Calculated minimum direct gaps of crystals that contain sulfur

Calculated values of minimum direct gaps for 12 crystals that contain sulfur are collected in the table. The calculations used PBE0@PBE in GPAW. The crystal structures were relaxed beforehand with another method, PBE+D3(BJ). The column of mean atomic mass follows from the formula alone.

| crystal | structure | minimum direct gap (eV) | mean atomic mass (u) |
|---|---|---|---|
| In4Se3S | Pm | 1.694 | 91.03 |
| Hf5Se3S7 | P3m1 | 2.524 | 90.25 |
| PtSnSe2S2 | P2/m | 1.676 | 89.31 |
| Ga4Te3S | P3m1 | 1.264 | 86.72 |
| SnSeS | P2/m | 2.234 | 76.58 |
| PtSnS4 | C2/m | 2.615 | 73.67 |
| MoSeS | P3m1 | 2.084 | 68.99 |
| Ga4Se3S | Pm | 2.423 | 68.48 |
| WMo2S6 | P3m1 | 2.811 | 63.12 |
| SiSnS4 | P2/m | 2.545 | 45.84 |
| P2S3 | P-1 | 3.482 | 31.63 |
| Li2H2SO | Pm | 5.369 | 10.66 |

Of the crystals in the table, Li2H2SO has the largest minimum direct gap, 5.369 eV, and Ga4Te3S the smallest minimum direct gap, 1.264 eV. On the whole, the crystals with a larger minimum direct gap are those with a lower mean atomic mass, with some exceptions. Compare Hf5Se3S7 with MoSeS: Hf5Se3S7 has the larger minimum direct gap, 2.524 eV against 2.084 eV, and still its mean atomic mass (90.25 u) is higher than that of MoSeS (68.99 u). For Hf5Se3S7 and SiSnS4, similar values of minimum direct gap, 2.524 eV and 2.545 eV, come with distinct values of mean atomic mass, 90.25 u and 45.84 u.